# Computed values of volume per atom and formation energy across crystals that contain zirconium

For 14 crystals that contain zirconium, the volume per atom and formation energy were calculated with SCAN using VASP. The results are collected in the following table.

```
crystal     structure  volume per atom (Å³)  formation energy (eV/atom)
ZrSiGeO6           P2                  18.3                      -2.735
ZrHfAl4         F-43m                  17.2                      -0.527
Zr2HfNbSi4         Pm                  16.8                      -0.815
Zr2HfWSi4          Pm                  16.3                      -0.589
ZrRu2        P6_3/mmc                  16.2                      -0.476
ZrHfSO           P3m1                  14.5                      -2.066
Ba2ZrSnO6       Fm-3m                  14.4                      -3.141
MgZrO3           P4mm                  14.0                      -3.114
ZrTaCo4Si4       Cmmm                  12.7                      -0.619
Zr2Hf3N5         R-3m                  11.6                      -1.986
ZrHfO4          P-4m2                  11.1                      -3.850
ZrHfCrN3         I4mm                  11.1                      -1.612
ZrMo3N4          P2/m                  10.5                      -0.755
ZrSi2N4        spinel                  10.0                      -1.131
```

Sorting the crystals by volume per atom does not bring out any consistent trend in the formation energy.